## Table of Poisson's ratio, minimum optical phonon frequency and maximum zone-centre phonon frequency without LO shift: crystals of space group Cm that contain sulfur

Calculated with PET-MAD-S 1.6 in UPET, the Poisson's ratio, minimum optical phonon frequency and maximum zone-centre phonon frequency without LO shift of 9 crystals of space group Cm that contain sulfur are collected in the table below.

| crystal | Poisson's ratio | min. optical phonon at Γ (cm⁻¹) | max. phonon at Γ, no LO shift (cm⁻¹) |
|---|---|---|---|
| Pt2TeSe2S | 0.25 | 82.2 | 281.4 |
| Zn10TeSe8S | 0.29 | 49.9 | 289.3 |
| Mg10TeSe8S | 0.33 | 46.1 | 351.5 |
| ZnAg2SnSe3S | 0.36 | 36.6 | 294.8 |
| Mg2Cd3Te4S | 0.35 | 32.3 | 286.6 |
| Cd10TeSe8S | 0.36 | 29.5 | 253.2 |
| VGaSb4S10 | 0.27 | 28.1 | 462.2 |
| Hg4Se3S | 0.37 | 19.4 | 233.7 |
| Hg10TeSe8S | 0.37 | 15.6 | 230.4 |

The Poisson's ratio increases step by step along Zn10TeSe8S 0.29, Cd10TeSe8S 0.36, Hg10TeSe8S 0.37, where only one element changes down a group. In most pairs, the crystal with the higher Poisson's ratio has the lower minimum optical phonon frequency. ZnAg2SnSe3S and VGaSb4S10 run against this tendency: ZnAg2SnSe3S has the higher Poisson's ratio (0.36 against 0.27), yet its minimum optical phonon frequency is higher, 36.6 cm⁻¹ against 28.1 cm⁻¹.